## Debye temperature and elastic constant C44 of crystals of two elements

Calculations with r2SCAN in the unnamed plane-wave code give the Debye temperature and elastic constant C44 of the 13 crystals of two elements listed in the table below. Unlike the other columns, the mean atomic mass is not calculated but follows from the formula alone.

| crystal | structure | elastic Debye temperature (K) | mean atomic mass (u) | C44 (GPa) |
|---|---|---|---|---|
| Sc3Tl | Cu3Au type | 246.7 | 84.81 | 34 |
| CuPt8 | I4/mmm | 270.6 | 180.47 | 98 |
| YSe | rock salt | 284.6 | 83.94 | 17 |
| SnS2 | Fd-3m | 303.0 | 60.94 | 39 |
| LaH2 | fluorite | 358.1 | 46.98 | 51 |
| AlCu | R-3m | 417.4 | 45.26 | 53 |
| SnO2 | I4_1/amd | 421.8 | 50.24 | 41 |
| TiAs | rock salt | 449.9 | 61.39 | 50 |
| Mo3Ge | Pm-3n | 483.7 | 90.12 | 113 |
| Ti3Ru2 | I4/mmm | 492.5 | 69.15 | 90 |
| Si3Ge | P-4m2 | 549.7 | 39.22 | 79 |
| GeC | P3m1 | 753.5 | 42.32 | 141 |
| MgO | rock salt | 955.7 | 20.15 | 157 |

The Debye temperature tends to follow the elastic constant C44. Crystals whose elastic constant C44 is higher mostly show a higher Debye temperature, though not in every case. Exceptions exist, and CuPt8 and SnO2 provide one. Although CuPt8 has the higher elastic constant C44 of the two, 98 GPa against 41 GPa, its Debye temperature of 270.6 K is lower than that of SnO2, 421.8 K.